A comparison of lattice parameter a and formation energy among crystals of space group P2_13

Using r2SCAN calculations run in GPAW 26.7.0, the lattice parameter a and formation energy were determined for 17 crystals of space group P2_13. The results are shown below. Unlike the other columns, the mean atomic mass does not come from the calculations. It is fixed by the formula of each crystal.

| crystal | mean atomic mass (u) | a (Å) | formation energy (eV/atom) |
|---|---|---|---|
| CaPt | 118 | 5.5950 | -0.750 |
| RuGe | 87 | 4.8568 | -0.286 |
| AlNi | 43 | 4.5828 | -0.642 |
| MgPt | 110 | 5.0520 | -0.751 |
| PdBiTe | 148 | 6.7228 | -0.356 |
| MoSi | 62 | 4.8638 | -0.323 |
| MoGe | 84 | 4.9694 | -0.102 |
| OsSi | 109 | 4.7608 | -0.367 |
| MoSn | 107 | 5.2897 | 0.259 |
| GaMo | 83 | 4.9780 | 0.036 |
| AlPt | 111 | 4.8881 | -1.095 |
| BaPtGe | 135 | 6.7987 | -1.007 |
| PdBiSe | 131 | 6.5037 | -0.404 |
| AlCo | 43 | 4.5559 | -0.334 |
| CoSi | 44 | 4.3971 | -0.477 |
| RuSi | 65 | 4.7153 | -0.635 |
| CoGe | 66 | 4.5818 | -0.047 |

Of the crystals listed, BaPtGe has the largest lattice parameter a (6.7987 Å), while the smallest lattice parameter a belongs to CoSi (4.3971 Å). On the whole, the mean atomic mass follows the lattice parameter a, with crystals of larger lattice parameter a mostly showing a higher mean atomic mass. A counterexample is provided by GaMo, whose lattice parameter a of 4.9780 Å is larger than the 4.7608 Å of OsSi, while its mean atomic mass of 83 u is lower than that of OsSi, which is 109 u. A further exception is found in MoSn and AlPt. With 5.2897 Å, MoSn has a larger lattice parameter a than AlPt, which has 4.8881 Å, but the mean atomic mass of MoSn, 107 u, is lower than the 111 u of AlPt.